Computed mean nearest-neighbour distance, effective electron mass and effective hole mass for crystals that contain phosphorus

Using GPAW, the mean nearest-neighbour distance, effective electron mass and effective hole mass of 9 crystals that contain phosphorus were calculated with MS2. The results are tabulated below.

```
crystal       structure  mean nearest-neighbour distance (Å)  electron mass (mₑ)  hole mass (mₑ)
AlIn2P3           I-4m2                                2.465               0.144           0.255
B2PN                R3m                                1.686               0.400           0.330
BP          zinc blende                                1.961               0.319           0.309
AlGaInAsP2         Pmm2                                2.418               0.225           0.254
GaP         zinc blende                                2.379               0.329           0.233
Al2AsP              R3m                                2.394               0.326           0.325
GaInP2            P-4m2                                2.435               0.105           0.203
InBP2             P-4m2                                2.173               0.336           0.256
GaAlP2             P3m1                                2.372               0.361           0.344
```

Where the effective electron mass is larger, the mean nearest-neighbour distance is usually smaller. An exception is seen for GaP and BP: GaP has the larger effective electron mass of the two (0.329 mₑ against 0.319 mₑ), yet its mean nearest-neighbour distance is larger (2.379 Å against 1.961 Å). At the top of the range in mean nearest-neighbour distance stands AlIn2P3 with 2.465 Å. At the bottom stands B2PN with 1.686 Å.